**Crystals of two elements: calculated Young's modulus and elastic constant C12**

The Young's modulus and elastic constant C12 shown below for 12 crystals of two elements were calculated with optB88-vdW, with every run done in SIESTA 5.4.2.

```
crystal   structure  Young's modulus (GPa)  C12 (GPa)
HfN       rock salt                  388.8      110.4
MoP         WC type                  319.9      116.3
TiPt3    Cu3Au type                  278.4      187.3
GeO2       P4_2/mnm                  264.6      154.9
ZrO2       P4_2/nmc                  161.9      213.0
ScS       rock salt                  145.9       29.7
BP         P6_3/mmc                  118.9      111.0
ZnTe            R3m                   57.1       42.8
GaP        P6_3/mmc                   53.4       78.1
SnO          P4/nmm                   51.5       76.9
FeCl2          R-3m                   38.0       24.6
CdTe       wurtzite                   28.7       35.9
```

At the two ends of the elastic constant C12 range stand ZrO2, at the top with 213.0 GPa, and FeCl2, at the bottom with 24.6 GPa. Sorting the table by Young's modulus shows the elastic constant C12 mostly increasing along with it. Compare HfN and ZrO2. The Young's modulus of HfN (388.8 GPa) is higher than that of ZrO2 (161.9 GPa), but the elastic constant C12 of HfN (110.4 GPa) is lower than that of ZrO2 (213.0 GPa). For the other crystals the mean elastic constant C12 is 81.8 GPa, whereas the 3 crystals that contain oxygen average 148.3 GPa.